### Maximum gap near the Fermi level, distance to the site's neighbours and change in volume per atom of point defects in crystals that contain indium

Below are 10 point defects in crystals that contain indium. For each, the table gives maximum gap near the Fermi level, distance to the site's neighbours and change in volume per atom, calculated with r2SCAN in the unnamed code.

\begin{tabular}{lrrrrr}
\hline
crystal & crystal structure & defect & max. gap near the Fermi level (eV) & mean distance to neighbours (Å) & change in volume (\%) \\
\hline
Sc3In2N5 & C2/m & 12.5\% Cd & 1.966 & 2.37 & 0.241 \\
In2CdO4 & spinel & 6.25\% Mg & 1.570 & 2.13 & -0.839 \\
Mg2InCuS4 & I-42m & Ag-doped, cell of 32 atoms & 1.555 & 2.53 & 1.850 \\
AlGa2In3P6 & P31m & Si-doped, cell of 36 atoms & 1.496 & 2.28 & -1.686 \\
GaInP2 & P-4m2 & Si-doped, cell of 32 atoms & 1.407 & 2.29 & -1.530 \\
Y2ScInN4 & I-4m2 & Ti-doped, cell of 32 atoms & 1.148 & 2.22 & -1.504 \\
InP & wurtzite & Ru-doped, cell of 48 atoms & 0.850 & 2.29 & -1.257 \\
ScInN2 & P4/mmm & S-doped, cell of 32 atoms & 0.623 & 2.49 & 3.536 \\
InAg2BSe4 & I-4 & Bi-doped, cell of 32 atoms & 0.376 & 2.37 & 1.783 \\
InAs & zinc blende & 3.7\% Re & 0.215 & 2.42 & -0.650 \\
\hline
\end{tabular}

In most cases, the change in volume per atom is larger when the distance to the site's neighbours is larger. This is a tendency, not a law. One exception is Si-doped GaInP2 compared with In2CdO4 with 6.25% Mg. The distance to the site's neighbours of Si-doped GaInP2 is larger (2.29 Å against 2.13 Å). Its change in volume per atom, -1.530 %, is still smaller than the -0.839 % of In2CdO4 with 6.25% Mg. A mean change in volume per atom of -1.491 % holds for the 3 crystals that contain phosphorus. The remaining crystals average 0.631 %. S-doped ScInN2 has the largest change in volume per atom in the table, at 3.536 %. Si-doped AlGa2In3P6 has the smallest change in volume per atom, at -1.686 %.